Collected below are 9 crystals that contain lead and their formation energy, Young's modulus and transverse speed of sound, each value the result of an r2SCAN calculation in the unnamed code.

```
crystal            structure  formation energy (eV/atom)  Young's modulus (GPa)  transverse speed of sound (km/s)
Si7Ge4Pb                  Cm                        0.12                    133                              3.56
In3Pb                   Cmmm                        0.00                     14                              0.78
Hg3PbS4                P-43m                       -0.26                     13                              0.82
RuPbO3      cubic perovskite                       -1.10                    220                              2.98
CsRbPb2I6             Pmn2_1                       -1.34                     16                              1.11
WMoPb2O8                 I-4                       -2.03                     71                              1.87
ZrTiPb2O6             P4/mmm                       -2.58                    238                              3.38
ZrTiPb2O6               P4mm                       -2.63                    122                              2.44
BaTaAlPbO6             F-43m                       -2.86                    261                              3.45
```

Si7Ge4Pb tops the list for transverse speed of sound with 3.56 km/s, while In3Pb comes last with 0.78 km/s. Where the transverse speed of sound is higher, the Young's modulus is mostly higher too. The tendency has exceptions, among them Si7Ge4Pb and ZrTiPb2O6 (P4/mmm). Although the transverse speed of sound of Si7Ge4Pb is higher, at 3.56 km/s against 3.38 km/s, its Young's modulus is lower: 133 GPa against 238 GPa.